Band gaps of crystals that contain arsenic

We now look at 8 crystals that contain arsenic. Their band gaps, as given below, come from r2SCAN calculations carried out in GPAW. The crystal structures used here had been relaxed beforehand with LDA. The mean atomic mass is simply worked out from the formula, so it is not a result of the calculations.

| crystal | structure | mean atomic mass (u) | band gap (eV) |
|---|---|---|---|
| Al3Ga5As5P3 | P3m1 | 56.1 | 1.4 |
| Ga5InSb3As3 | P3m1 | 87.8 | 0.0 |
| Ta2W2Mo2As5P | Cm | 110.6 | 0.0 |
| PdAsP | Cc | 70.8 | 0.7 |
| Al2Ga3As4P | Cm | 59.4 | 1.7 |
| In2AsP | P-4m2 | 83.9 | 0.7 |
| MgBe2As2 | P-3m1 | 38.4 | 0.8 |
| CsZnBAsPO8 | P1 | 34.1 | 4.8 |

There is a general tendency for the band gap to be smaller in crystals whose mean atomic mass is higher. An exception appears with Al2Ga3As4P and MgBe2As2. The band gap of Al2Ga3As4P is larger (1.7 eV, against 0.8 eV for MgBe2As2), even though Al2Ga3As4P has the higher mean atomic mass (59.4 u, against 38.4 u).